Comparison of outward shift of the neighbours, maximum shift of a host atom and defect formation energy across tantalum vacancies

Listed below are the outward shift of the neighbours, maximum shift of a host atom and defect formation energy of 7 tantalum vacancies. None of the values is taken from experiment: each was calculated with PET-MAD-S 1.6, with UPET used for the runs.

```
crystal,crystal structure,defect,mean outward shift of neighbours (Å),max. shift of a host atom (Å),defect formation energy (eV)
HfTa2Si6,C222,"Ta vacancy, cell of 35 atoms",-0.05,0.17,4.1
Ta3Al5,Pmmm,"Ta vacancy (next to 10 Al and 2 Ta), cell of 31 atoms",-0.04,0.12,1.3
TaAl6W,P4/mmm,"Ta vacancy, cell of 31 atoms",-0.03,0.13,2.5
Ta8W,I4/mmm,"Ta vacancy (14-fold site), cell of 26 atoms",-0.03,0.12,3.3
TaAs2,C2/m,"Ta vacancy, cell of 35 atoms",-0.03,0.18,2.3
Hf2Ta3C5,Immm,"Ta vacancy (site 2 of 2), cell of 29 atoms",0.04,0.08,5.3
TaCoSb,half-Heusler,"Ta vacancy, cell of 23 atoms",0.14,0.14,-2.7
```

When the maximum shift of a host atom is compared with the outward shift of the neighbours, no consistent pattern is found for these crystals.

The defect energies are for neutral defects, with atoms exchanged with the pure elements.